**Crystals that contain aluminium: calculated effective hole mass and mean nearest-neighbour distance**

We calculated the effective hole mass and mean nearest-neighbour distance of 12 crystals that contain aluminium with WC in SIESTA 5.4.2. The results are collected in the table below.

| crystal | structure | hole mass (mₑ) | mean nearest-neighbour distance (Å) |
|---|---|---|---|
| Al3Ga2As4P | Imm2 | 0.2 | 2.447 |
| Al2Ga3Sb3P2 | Cm | 0.2 | 2.469 |
| Al5Sb4P | Imm2 | 0.3 | 2.560 |
| Al5As3P2 | Imm2 | 0.3 | 2.411 |
| Al6AsP5 | C222 | 0.3 | 2.389 |
| YAl3N4 | Pm-3m | 0.4 | 2.185 |
| Sc2AlGaN4 | Cm | 0.4 | 2.116 |
| Sc2AlInN4 | P3m1 | 0.6 | 2.031 |
| YScAlInN4 | P2/m | 0.8 | 2.206 |
| ScZn2Al3O8 | R-3m | 1.3 | 1.943 |
| ScAlGaBiO6 | R3 | 1.6 | 1.989 |
| ZnAlInO4 | R3m | 2.5 | 1.953 |

The effective hole mass and the mean nearest-neighbour distance tend to move in opposite directions: a larger effective hole mass usually goes with a smaller mean nearest-neighbour distance. Al5Sb4P and Al3Ga2As4P do not follow this tendency. Al5Sb4P has the larger effective hole mass (0.3 mₑ against 0.2 mₑ), but its mean nearest-neighbour distance is larger (2.560 Å against 2.447 Å). The largest mean nearest-neighbour distance in the table belongs to Al5Sb4P (2.560 Å), and the smallest to ScZn2Al3O8 (1.943 Å).